### Calculated maximum atomic spin moments of crystals of space group R-3m

The maximum atomic spin moments shown here for 12 crystals of space group R-3m are calculated values. VASP was used, with r2SCAN as the method. Prior to these calculations, the structures were relaxed with PBE+U. Mean atomic masses are taken from the formulas and are not results of the calculations.

```
crystal	max. spin moment of an atom (μB)	mean atomic mass (u)
Na2V3ZnO8	1.08	28.0
Li3MgNi4O8	1.62	25.5
Ba2NiTeO6	1.66	55.7
Rb2MnW3O12	2.78	53.9
Li5Cr4CoO10	2.88	23.1
Mn3Pd2O8	2.95	38.9
MnCo2Ni3O8	3.01	34.1
Cs4MgFe3F12	3.69	47.6
Cs2Mn3PbF12	4.09	48.1
Mn3FeCo2O8	4.10	33.3
V3Mn2Sb3O14	4.49	38.7
Rb2ZrMn3F12	4.61	36.4
```

In this table, maximum atomic spin moment and mean atomic mass do not appear to be related in any clear way. For Cs2Mn3PbF12 and Mn3FeCo2O8, almost equal values of maximum atomic spin moment are found, 4.09 μB and 4.10 μB, while the mean atomic mass differs clearly: 48.1 u against 33.3 u.